# The calculated defect formation energy, outward shift of the neighbours and maximum shift of a host atom of a set of silicon vacancies

The table brings together 9 silicon vacancies and their defect formation energy, outward shift of the neighbours and maximum shift of a host atom, every figure the result of a calculation with SevenNet-0, run in SevenNet.

```
crystal    crystal structure                                                                defect  defect formation energy (eV)  mean outward shift of neighbours (Å)  max. shift of a host atom (Å)
FeSi                   P2_13                                          Si vacancy, cell of 31 atoms                           2.5                                 -0.03                            0.1
Si2N2O                Cmc2_1                                          Si vacancy, cell of 29 atoms                          12.7                                  0.13                            0.3
Rh3Si2                 P-3m1  Si vacancy, −1% biaxial strain in the (0001) plane, cell of 29 atoms                           2.8                                 -0.03                            0.1
HfTiSi2O8              I-4m2                            Si vacancy (site 1 of 2), cell of 35 atoms                          12.7                                  0.32                            1.1
VPtSi           half-Heusler                                          Si vacancy, cell of 23 atoms                           2.4                                 -0.02                            0.0
Si5Ge7                    C2                           Si vacancy (next to 4 Ge), cell of 35 atoms                           1.3                                 -0.27                            0.3
Ti2NbSi2              P4/mbm                                          Si vacancy, cell of 29 atoms                           2.8                                 -0.02                            0.1
SiGe7                   Amm2                                          Si vacancy, cell of 31 atoms                           1.1                                 -0.28                            0.3
Si5Sn                    P-1                            Si vacancy (site 5 of 5), cell of 23 atoms                           0.9                                 -0.59                            2.3
```

As a loose trend, the outward shift of the neighbours is larger in those crystals whose defect formation energy is higher. The comparison of the Si vacancy in Rh3Si2 with the Si vacancy in VPtSi goes against the trend. With 2.8 eV to 2.4 eV, the Si vacancy in Rh3Si2 has the higher defect formation energy, but with -0.03 Å to -0.02 Å, its outward shift of the neighbours is the smaller of the two. The outward shift of the neighbours spans the range from -0.59 Å for the Si vacancy in Si5Sn to 0.32 Å for the Si vacancy in HfTiSi2O8. All defects considered are neutral. Their energies are given for atoms swapped with the pure elements.